# Density, lattice parameter a and formation energy in a set of crystals of space group P-31m

I used VASP with rev-vdW-DF2 to calculate the density, lattice parameter a and formation energy of 13 crystals of space group P-31m, and the table lists the results.

\begin{tabular}{lrrr}
\hline
crystal & density (g/cm³) & a (Å) & formation energy (eV/atom) \\
\hline
Ge6O & 6.0 & 5.53 & 0.125 \\
HfCl3 & 5.1 & 5.99 & -1.811 \\
ZrTiCl6 & 2.9 & 6.25 & -1.878 \\
ZrSnCl6 & 2.9 & 6.26 & -1.625 \\
ZrHfCl6 & 3.9 & 6.32 & -1.902 \\
HfNb2Te6 & 7.7 & 6.48 & -0.536 \\
SnCl3 & 3.4 & 6.56 & -0.985 \\
AlGeTe3 & 5.4 & 6.97 & -0.235 \\
GaGeTe3 & 5.8 & 7.00 & -0.101 \\
NbMnI6 & 5.4 & 7.08 & -0.757 \\
InSiTe3 & 5.6 & 7.12 & -0.187 \\
AlSnTe3 & 5.4 & 7.16 & -0.218 \\
AlPbTe3 & 6.4 & 7.45 & -0.136 \\
\hline
\end{tabular}

Crystals that contain zirconium, of which there are 3, average 3.2 g/cm³ in density, while the others average 5.6 g/cm³. A higher density usually goes together with a higher formation energy in this table. Compared with GaGeTe3, HfNb2Te6 has a higher density, 7.7 g/cm³ against 5.8 g/cm³. Its formation energy, however, is lower: -0.536 eV/atom for HfNb2Te6 and -0.101 eV/atom for GaGeTe3.